**Crystals that contain antimony and their calculated mean nearest-neighbour distance and maximum zone-centre phonon frequency without LO shift**

The following table holds calculated values. It gives the mean nearest-neighbour distance and maximum zone-centre phonon frequency without LO shift for 7 crystals that contain antimony. The calculations used vdW-DF-cx in SIESTA.

```
crystal,structure,mean nearest-neighbour distance (Å),"max. phonon at Γ, no LO shift (cm⁻¹)"
RbCdSb,P4/nmm,3.206,147.3
InSb,zinc blende,2.848,176.9
Na3Sb,P6_3/mmc,3.140,206.0
GaIn3Sb2As2,R3m,2.674,216.7
InAlSb2,R3m,2.726,309.5
AlGaInSb3,Imm2,2.716,316.3
InBSbN,P-6m2,2.126,760.6
```

The highest maximum zone-centre phonon frequency without LO shift belongs to InBSbN. The lowest maximum zone-centre phonon frequency without LO shift belongs to RbCdSb. The table shows a tendency. The mean nearest-neighbour distance mostly falls as the maximum zone-centre phonon frequency without LO shift grows. Compare Na3Sb with InSb. The maximum zone-centre phonon frequency without LO shift is higher for Na3Sb (206.0 cm⁻¹ against 176.9 cm⁻¹). The mean nearest-neighbour distance is larger for Na3Sb (3.140 Å against 2.848 Å). This runs against the tendency.